# Calculated defect formation energy and maximum shift of a host atom for point defects in crystals that contain silicon

Defect formation energy and maximum shift of a host atom of 8 point defects in crystals that contain silicon, from PBEsol calculations in GPAW.

| crystal | crystal structure | defect | defect formation energy (eV) | max. shift of a host atom (Å) |
|---|---|---|---|---|
| SiGe4 | C2/m | Ge vacancy (site 2 of 4), cell of 29 atoms | 2.556 | 2.0 |
| Si3Ge2Sn | Imm2 | H interstitial, cell of 31 atoms | 1.300 | 0.6 |
| Si5Ge7 | R3 | Si vacancy (site 3 of 5), cell of 23 atoms | 2.603 | 0.4 |
| Si6Ge7Sn | R3 | Sn-on-Si antisite (site 1 of 2), cell of 28 atoms | 0.215 | 0.2 |
| SiGe2Sn | Pm | Li interstitial, cell of 25 atoms | −0.144 | 0.1 |
| SiGe | P6_3mc | Li interstitial, cell of 33 atoms | 0.088 | 0.1 |
| NiSi3P4 | I-42m | Ni-on-Si antisite (site 2 of 2), cell of 32 atoms | 0.041 | 0.1 |
| Si2Ge | P3m1 | Si-on-Ge antisite (site 2 of 4), cell of 36 atoms | 0.023 | 0.0 |

Defect formation energy and maximum shift of a host atom tend to rise together in this table. Against the trend, the Si vacancy in Si5Ge7 has a higher defect formation energy than the Ge vacancy in SiGe4, 2.603 eV against 2.556 eV, while its maximum shift of a host atom of 0.4 Å is smaller than the 2.0 Å of the Ge vacancy in SiGe4. Despite close defect formation energy values of 2.556 eV and 2.603 eV, the Ge vacancy in SiGe4 and the Si vacancy in Si5Ge7 differ clearly in maximum shift of a host atom: 2.0 Å and 0.4 Å. The largest maximum shift of a host atom belongs to the Ge vacancy in SiGe4 at 2.0 Å, the smallest maximum shift of a host atom to the Si-on-Ge antisite in Si2Ge at 0.0 Å. Neutral defects only, with energies taken relative to the pure elements as the source and sink of atoms.